Calculations with PBEsol in the unnamed code have given us the minimum optical phonon frequency and bulk modulus of 8 crystals that contain niobium, which are set out in the table below.

| crystal | structure | min. optical phonon at Γ (cm⁻¹) | bulk modulus (GPa) |
|---|---|---|---|
| NbMo3CN3 | P3m1 | 138.9 | 367 |
| Lu3NbO7 | Cmcm | -94.5 | 157 |
| Ba2NbGaO6 | P4/mmm | -59.1 | 160 |
| Y3NbO7 | Cmcm | -98.3 | 149 |
| TaNb3CN3 | P3m1 | 53.2 | 238 |
| Nb8Sn | I4/mmm | 74.7 | 172 |
| NbMoN2 | P-6m2 | 185.6 | 356 |
| Ti3NbSi4 | Pmm2 | 100.1 | 155 |

On the whole, crystals with a higher bulk modulus also tend to have a higher minimum optical phonon frequency, although the trend is not without exceptions. The comparison between Ba2NbGaO6 and Ti3NbSi4 runs the other way. Although the bulk modulus of Ba2NbGaO6 is higher, at 160 GPa against 155 GPa, its minimum optical phonon frequency is lower, at -59.1 cm⁻¹ against 100.1 cm⁻¹. The bulk modulus ranges from 149 GPa for Y3NbO7 up to 367 GPa for NbMo3CN3. This table reports the computed phonon frequencies, with imaginary frequencies given as negative numbers. Any such value indicates that the structure is not stable in its present form. These results leave open whether every one of the crystals can be produced, since some of them exist only as calculated structures.